Mean nearest-neighbour distance, Fermi velocity and density of states at the Fermi level of crystals that contain niobium

This table holds calculated mean nearest-neighbour distance, Fermi velocity and density of states at the Fermi level for 7 crystals that contain niobium. The method was LDA, and the program VASP.

```
crystal            mean nearest-neighbour distance (Å)  mean Fermi velocity (×10⁵ m/s)  DOS at the Fermi level (states/eV per atom)
NbTe2 (CdI2 type)                                 2.77                             4.7                                          0.6
TiNbGe2 (Amm2)                                    2.68                             5.1                                          0.5
NbTeSe (R3m)                                      2.65                             2.8                                          0.9
ZrNbCN (P4/mmm)                                   2.23                             8.0                                          0.3
Nb2GeC (P3m1)                                     2.16                             2.7                                          0.8
HfNbN2 (P3m1)                                     2.03                             2.6                                          0.7
ZrNbN2 (P3m1)                                     2.02                             2.7                                          0.8
```

In general, the Fermi velocity is higher where the mean nearest-neighbour distance is larger. An exception is found in NbTe2 and ZrNbCN: the mean nearest-neighbour distance of NbTe2 is larger (2.77 Å against 2.23 Å), but its Fermi velocity of 4.7 ×10⁵ m/s is lower than the 8.0 ×10⁵ m/s of ZrNbCN. The Fermi velocity ranges from 2.6 ×10⁵ m/s for HfNbN2 to 8.0 ×10⁵ m/s for ZrNbCN.